**A comparison of defect formation energy, gap between filled and empty levels, outward shift of the neighbours and maximum shift of a host atom across oxygen vacancies**

Listed below are the defect formation energy, gap between filled and empty levels, outward shift of the neighbours and maximum shift of a host atom of 8 oxygen vacancies, each of them calculated at the PBE level with VASP 6.6.1.

```
crystal     crystal structure                                                     defect  defect formation energy (eV)  gap between filled and empty levels (eV)  mean outward shift of neighbours (Å)  max. shift of a host atom (Å)
BaZrO3       cubic perovskite                                O vacancy, cell of 39 atoms                           6.5                                       0.0                                   0.0                            0.0
NaLiTaNbO6                 C2                  O vacancy (site 2 of 3), cell of 29 atoms                           5.7                                       1.0                                   0.0                            0.2
ZrGeSn2O8                 I-4        O vacancy (next to 2 Sn and 1 Zr), cell of 23 atoms                           3.1                                       1.4                                   0.0                            0.5
Ga3InO6                    Cm                  O vacancy (site 5 of 6), cell of 29 atoms                           4.2                                       1.5                                   0.0                            0.4
Mg3Zn2O5                 C2/m        O vacancy (next to 2 Mg and 4 Zn), cell of 29 atoms                           4.7                                       1.9                                  −0.1                            0.2
Si3SnO8                  Cmmm                 O vacancy (next to 3 Si), cell of 23 atoms                           5.9                                       2.0                                   0.0                            0.2
Mg2SiGeO6                  Cm  O vacancy (next to 2 Ge, 1 Mg and 1 Si), cell of 29 atoms                           3.9                                       3.2                                  −0.1                            1.1
Li2CO3                   C2/c                  O vacancy (3-fold site), cell of 35 atoms                           4.9                                       3.4                                  −0.2                            0.2
```

As a rough tendency, rather than a strict rule, the maximum shift of a host atom is smaller for those crystals whose defect formation energy is higher. The O vacancy in Mg2SiGeO6 runs against this tendency: its defect formation energy of 3.9 eV is higher than that of the O vacancy in ZrGeSn2O8 (3.1 eV), yet its maximum shift of a host atom, 1.1 Å, is larger than the 0.5 Å found for the O vacancy in ZrGeSn2O8.